Calculated values of the density and mean nearest-neighbour distance are presented for 9 crystals that contain manganese. The calculations were carried out with SIESTA at the WC level.

| crystal | density (g/cm³) | mean nearest-neighbour distance (Å) |
|---|---|---|
| Mn2Cd2O7 (Fd-3m) | 6.327 | 1.93 |
| Mn6O (P-31m) | 8.288 | 1.93 |
| Ca2Mn3O8 (C2/m) | 4.188 | 1.94 |
| CaMnFeP2 (I-4m2) | 4.965 | 2.37 |
| NbMnSi (P-62m) | 7.196 | 2.45 |
| MnFe2Ni8Pt (Pmmm) | 10.287 | 2.47 |
| NbMnAlCo (F-43m) | 7.545 | 2.56 |
| Mg2Mn2Te3Se (P3m1) | 5.396 | 2.85 |
| BaMnSb2 (I4/mmm) | 6.232 | 3.02 |

Values of the density range from 4.188 g/cm³ for Ca2Mn3O8 to 10.287 g/cm³ for MnFe2Ni8Pt. Within this set, the density shows no evident dependence on the mean nearest-neighbour distance. Despite an almost identical mean nearest-neighbour distance, at 1.93 Å for Mn6O and 1.94 Å for Ca2Mn3O8, the two crystals differ markedly in density: 8.288 g/cm³ against 4.188 g/cm³.